For 7 crystals that contain palladium, the basal-plane Drude plasma energy and density of states near the Fermi level given here were computed at the r2SCAN level using the unnamed plane-wave code. The crystal structures used here had previously been relaxed with PBEsol. The mean atomic mass column follows from the formula of each crystal and is included for reference.

```
crystal     structure  basal-plane Drude plasma energy (eV)  mean atomic mass (u)  DOS within 0.2 eV of the Fermi level (states/eV per atom)
InAuPd2Sn2      P-3m1                                 7.198                 127.0                                                       0.36
AgAuPd2Sn2      P-3m1                                 6.810                 125.9                                                       0.26
BaPd2As2       I4/mmm                                 4.398                 100.0                                                       0.42
PdS         NiAs type                                 3.744                  69.2                                                       0.47
PdSiGe         P4/nmm                                 7.835                  69.0                                                       0.45
TiPdSi         P4/nmm                                 5.878                  60.8                                                       0.67
Pd2BC2         I4/mmm                                 5.467                  49.5                                                       0.35
```

Comparing the basal-plane Drude plasma energy with the density of states near the Fermi level across the table reveals no consistent pattern. Among the crystals listed, PdSiGe has the highest basal-plane Drude plasma energy, at 7.835 eV, while PdS has the lowest, at 3.744 eV.